Below are band gap, electron affinity and ionisation energy for 6 sheets that contain zirconium. All values come from PBE0@PBE calculations run in GPAW. Structure relaxation had been done beforehand with r2SCAN.

| crystal | band gap (eV) | electron affinity (eV) | ionisation energy (eV) |
|---|---|---|---|
| ZrHf3Se8 | 2.09 | 4.3 | 6.41 |
| ZrHf3Se6S2 | 2.16 | 4.4 | 6.56 |
| ZrHf3Se5S3 | 2.17 | 4.4 | 6.61 |
| ZrHf3SeS7 | 2.70 | 4.4 | 7.08 |
| ZrHf3S8 | 2.88 | 4.4 | 7.32 |
| ZrNCl | 3.82 | 3.9 | 7.74 |

The order by band gap and the order by ionisation energy are identical, without exception. ZrNCl has the highest ionisation energy in the table (7.74 eV), and ZrHf3Se8 has the lowest ionisation energy (6.41 eV).